A table of elastic constant C11, density, Debye temperature and formation energy for crystals that contain oxygen

The table below lists the elastic constant C11, density, Debye temperature and formation energy of 13 crystals that contain oxygen, all calculated with MACE-MPA-0 in MACE.

```
crystal    structure  C11 (GPa)  density (g/cm³)  elastic Debye temperature (K)  formation energy (eV/atom)
SrHf2PbO6      Fm-3m        326            8.683                          445.3                      −3.119
GaAg2BiO4      P-3m1        110            7.480                          234.7                      −1.005
KRu2BiO6      P4/mmm        210            7.180                          404.4                      −1.207
SrPdO2        P4/mmm        232            6.398                          370.9                      −1.716
TaInSi2O8      I-4m2        365            6.049                          546.5                      −2.633
Zn2CuO3        I-4m2        173            5.459                          316.9                      −1.193
MgZnCd2O4      P-4m2        157            5.420                          314.6                      −1.631
MgZn5O6         P31m        189            5.006                          412.7                      −1.773
Sc2AlGaO6      P-6m2        291            4.270                          681.3                      −3.129
Mg6SnO7         R-3m        266            4.233                          572.4                      −2.517
Sr3ZnO         Pm-3m         54            4.099                          256.6                      −1.144
ScAl3O6        P-3m1        323            3.696                          807.0                      −3.220
Al8C4S3O         R3m        219            2.585                          585.8                      −0.715
```

A higher Debye temperature mostly goes with a higher elastic constant C11 here, although the trend is not strict. Not all crystals follow this pattern. The Debye temperature is higher for Sc2AlGaO6 (681.3 K) than for TaInSi2O8 (546.5 K), whereas the elastic constant C11 of Sc2AlGaO6 (291 GPa) is lower than that of TaInSi2O8 (365 GPa). Al8C4S3O is a further exception. Its Debye temperature is higher than that of SrHf2PbO6 (585.8 K against 445.3 K), yet its elastic constant C11 is lower than that of SrHf2PbO6 (219 GPa against 326 GPa). Taking the 3 crystals that contain aluminium on their own, their Debye temperature averages 691.4 K. For the remaining crystals the mean is 387.5 K.